For 6 films that contain oxygen, the ionisation energy, band gap and electron affinity were calculated with HSE06+D3(BJ), using the unnamed plane-wave code, and are summarised in the table. Relaxation of the structures had been carried out beforehand with PBE.

| crystal | crystal structure | film | ionisation energy (eV) | band gap (eV) | electron affinity (eV) |
|---|---|---|---|---|---|
| GaCuO2(10-10) | P6_3/mmc | 7.9 Å | 5.781 | 1.9 | 3.922 |
| NaNbO3(10-11) | R-3 | 13.4 Å | 7.609 | 5.3 | 2.268 |
| Rb2SnO2(100) | P2_12_12_1 | 5.9 Å | 3.338 | 2.6 | 0.730 |
| HfO2(001) | P2_1/c | 13.2 Å | 8.104 | 5.3 | 2.785 |
| ScInCdO4(11-20) | R3m | 8.7 Å | 6.365 | 2.8 | 3.539 |
| InCuO2(11-20) | R-3m | 6.7 Å | 5.402 | 1.4 | 3.965 |

A larger band gap mostly goes with a higher ionisation energy. An exception is seen for Rb2SnO2(100) and GaCuO2(10-10): Rb2SnO2(100) has the larger band gap of the two (2.6 eV against 1.9 eV), yet its ionisation energy is lower (3.338 eV against 5.781 eV).